## Crystals of space group Fdd2 that contain oxygen compared by volume per atom and lattice parameter b

Below you will find 7 crystals of space group Fdd2 that contain oxygen, each with its volume per atom and lattice parameter b. These numbers were calculated, not measured: the method is MACE-MPA-0, and the program is MACE.

```
crystal  volume per atom (Å³)  b (Å)
Ag2O3                   13.42  13.33
In2O3                   12.72  15.14
P2O5                    13.76  16.64
RbPH2O4                 13.88  10.89
LiMnPO4                 11.17  11.41
Sc2O3                   11.33  14.72
Au2O3                   14.14  13.12
```

If you compare the volume per atom with the lattice parameter b, no clear pattern shows up in this table. The lattice parameter b runs from 10.89 Å for RbPH2O4 up to 16.64 Å for P2O5.